Calculated values of ionisation energy and electron affinity follow for 12 films with (110) faces. Method: PBEsol. Program: SIESTA 5.4.2. Before these calculations, each structure was relaxed using r2SCAN.

| crystal | crystal structure | film | ionisation energy (eV) | electron affinity (eV) |
|---|---|---|---|---|
| K2NaAlF6(110) | Fm-3m | 11.5 Å | 7.33 | 1.532 |
| LaSO(110) | Cmce | 13.4 Å | 3.36 | 1.627 |
| SnC(110) | zinc blende | 7.1 Å, H-capped | 4.54 | 2.395 |
| Cs2PtH3F3(110) | Fmm2 | 6.2 Å | 5.16 | 2.554 |
| AlN(110) | zinc blende | 15.5 Å | 5.65 | 2.912 |
| SiC(110) | zinc blende | 12.3 Å, H-capped | 5.06 | 3.363 |
| MgZn4O5(110) | I4/mmm | 8.5 Å | 4.75 | 3.407 |
| ZrSiO4(110) | I4_1/amd | 9.4 Å | 7.72 | 3.651 |
| HfNiGe(110) | half-Heusler | 8.2 Å | 3.82 | 3.725 |
| Si(110) | Ia-3 | 9.3 Å, H-capped | 4.52 | 3.948 |
| Ge(110) | Ia-3 | 9.8 Å, H-capped | 4.17 | 4.094 |
| Cd3TeSe2(110) | Cmc2_1 | 13.0 Å | 5.63 | 4.323 |

Knowing the electron affinity of a crystal in this table says little about its ionisation energy. At the top of the range in electron affinity stands Cd3TeSe2(110), with 4.323 eV. At the bottom stands K2NaAlF6(110), with 1.532 eV.